The maximum atomic spin moment, defect formation energy and maximum gap near the Fermi level of 9 point defects in crystals that contain titanium were determined by PBEsol calculations in Quantum ESPRESSO 7.5 and are presented below.

| crystal | crystal structure | defect | max. spin moment of an atom (μB) | defect formation energy (eV) | max. gap near the Fermi level (eV) |
|---|---|---|---|---|---|
| La2Ti2SiO9 | C2/m | La vacancy (7-fold site), cell of 27 atoms | 0.58 | 14.09 | 1.753 |
| K2TiF6 | P-3m1 | F vacancy, cell of 26 atoms | 0.34 | 5.15 | 5.128 |
| Mg2TiSiO6 | R3 | Ti vacancy, cell of 39 atoms | 0.47 | 14.64 | 2.563 |
| Ba3ZrTi2O9 | P-3m1 | O interstitial, cell of 31 atoms | 1.16 | 4.20 | 1.148 |
| ZrHf2TiO8 | P-42m | Li interstitial, cell of 25 atoms | 0.32 | 1.13 | 3.276 |
| Zr2HfTiO8 | I-42m | Zr vacancy, cell of 23 atoms | 0.43 | 16.63 | 2.982 |
| BaSr2Ti3O9 | P-3m1 | Ti vacancy (site 1 of 2), cell of 29 atoms | 0.52 | 15.28 | 1.710 |
| LiTi2InO6 | R3 | In vacancy, cell of 39 atoms | 0.37 | 8.70 | 3.056 |
| Mg2Ti3O8 | P6_3mc | Mg vacancy (4-fold site), cell of 25 atoms | 0.56 | 8.36 | 1.958 |

Crystals with a larger maximum gap near the Fermi level tend to have a smaller maximum atomic spin moment. A counterexample is given by the La vacancy in La2Ti2SiO9 and the Ti vacancy in BaSr2Ti3O9. With a maximum gap near the Fermi level of 1.753 eV, the La vacancy in La2Ti2SiO9 exceeds the Ti vacancy in BaSr2Ti3O9 (1.710 eV) in this respect, but its maximum atomic spin moment, 0.58 μB, is larger than the 0.52 μB found for the Ti vacancy in BaSr2Ti3O9. The largest maximum atomic spin moment in the table, 1.16 μB, belongs to the O interstitial in Ba3ZrTi2O9, and the smallest, 0.32 μB, to the Li interstitial in ZrHf2TiO8.

Only neutral defects are treated, and the energies are referenced to the pure elements as the source and sink of exchanged atoms.